What follows are the calculated band gap, volume per atom and formation energy of 7 crystals that contain arsenic. The method was LDA, and the program was SIESTA. The calculations did not produce the mean atomic mass. It follows from the formula of each crystal.

| crystal | structure | band gap (eV) | mean atomic mass (u) | volume per atom (Å³) | formation energy (eV/atom) |
|---|---|---|---|---|---|
| AlGa5As2P4 | Cm | 1.350 | 54 | 20.7 | −0.4052 |
| Na2MgZnAs2 | P-4m2 | 0.619 | 48 | 20.2 | −0.5529 |
| Li2As3 | C2/m | 0.482 | 48 | 21.6 | −0.2589 |
| In3AsP2 | Imm2 | 0.350 | 80 | 25.9 | −0.2041 |
| In5As3P2 | R3m | 0.000 | 86 | 26.7 | −0.2128 |
| In4AsN3 | Cm | 0.000 | 72 | 18.0 | −0.1429 |
| Zn4As2S | P3m1 | 0.000 | 63 | 22.1 | −0.0248 |

The 3 crystals that contain indium have a mean band gap of 0.117 eV. The others average 0.613 eV. Look down the table, and a pattern appears. A higher formation energy generally goes with a smaller band gap. Compare AlGa5As2P4 with Na2MgZnAs2. The formation energy is −0.4052 eV/atom for AlGa5As2P4 and −0.5529 eV/atom for Na2MgZnAs2. The band gap is 1.350 eV for AlGa5As2P4 and 0.619 eV for Na2MgZnAs2. So AlGa5As2P4 has the higher formation energy but the larger band gap. Measured volumes are usually a little larger than those from LDA. So densities from LDA run slightly high.